Calculations with UPET at the PET-OMat-S level yielded the mean nearest-neighbour distance and density reported below for 11 crystals that contain molybdenum. The mean atomic mass is not a calculated result but follows directly from the chemical formula.

```
crystal     structure  mean nearest-neighbour distance (Å)  density (g/cm³)  mean atomic mass (u)
W4Mo3            C2/m                                 2.75             15.2                 146.2
ReMo3          P4/mmm                                 2.73             12.6                 118.5
AgMo             Cmmm                                 2.66             10.3                 101.9
Hf2Ti3MoN6         Cm                                 2.13              9.0                  56.7
Ga3Mo2           P4/m                                 2.58              8.6                  80.2
Ti3NbMo4       P4/mmm                                 2.75              8.0                  77.5
Co2MoB4          Immm                                 1.94              7.4                  36.7
NbMo3Si3Ge         Pm                                 2.53              7.2                  67.2
Mo3Si3C5           Cm                                 1.92              6.2                  39.3
Y2Mo2O7         Fd-3m                                 2.11              5.7                  43.8
MoTe3O12          R-3                                 1.93              5.5                  41.9
```

The density and the mean atomic mass tend to increase together, so that crystals whose density is higher mostly show a higher mean atomic mass. For Co2MoB4 and Y2Mo2O7 the tendency does not hold. With 7.4 g/cm³, the density of Co2MoB4 is higher than the 5.7 g/cm³ of Y2Mo2O7, yet its mean atomic mass, 36.7 u, is lower than 43.8 u.

That Y2Mo2O7 is less dense than Co2MoB4 even though its atoms are heavier is explained by the space they occupy, namely 12.737 Å³ per atom against 8.234 Å³ for Co2MoB4. Of all entries, W4Mo3 shows the highest density, 15.2 g/cm³, and MoTe3O12 the lowest, 5.5 g/cm³.